## Point defects in crystals that contain magnesium: gap between filled and empty levels, maximum atomic spin moment, change in volume per atom and distance to the site's neighbours

The gap between filled and empty levels, maximum atomic spin moment, change in volume per atom and distance to the site's neighbours in the following table were computed in the unnamed code with r2SCAN, for 7 point defects in crystals that contain magnesium.

| crystal | crystal structure | defect | gap between filled and empty levels (eV) | max. spin moment of an atom (μB) | change in volume (%) | mean distance to neighbours (Å) |
|---|---|---|---|---|---|---|
| MgZnO2 | P-4m2 | Cu-doped, cell of 32 atoms | 0.000 | 0.6 | −0.1 | 1.9857 |
| Mg2ZnO3 | P-3m1 | 4.17% N | 0.514 | 0.5 | 0.3 | 2.0749 |
| MgO | rock salt | Ti-doped, cell of 54 atoms | 0.000 | 1.4 | 0.7 | 2.1597 |
| Mg2TiO4 | spinel | 12.5% Cl | 1.109 | 0.4 | 9.1 | 2.4150 |
| Mg2CdSe3 | Cc | P-doped, cell of 36 atoms | 0.556 | 0.5 | −0.3 | 2.5568 |
| MgTe | wurtzite | Si-doped, cell of 36 atoms | 0.000 | 0.8 | −0.6 | 2.7242 |
| Ca2Mg4AsN3 | Cm | La-doped, cell of 30 atoms | 0.201 | 0.1 | 5.1 | 2.8225 |

There is a general tendency for the gap between filled and empty levels to fall as the maximum atomic spin moment rises, though not in every case. This does not hold for P-doped Mg2CdSe3 and La-doped Ca2Mg4AsN3. Although P-doped Mg2CdSe3 has a larger maximum atomic spin moment, 0.5 μB against 0.1 μB, its gap between filled and empty levels of 0.556 eV is larger than the 0.201 eV of La-doped Ca2Mg4AsN3.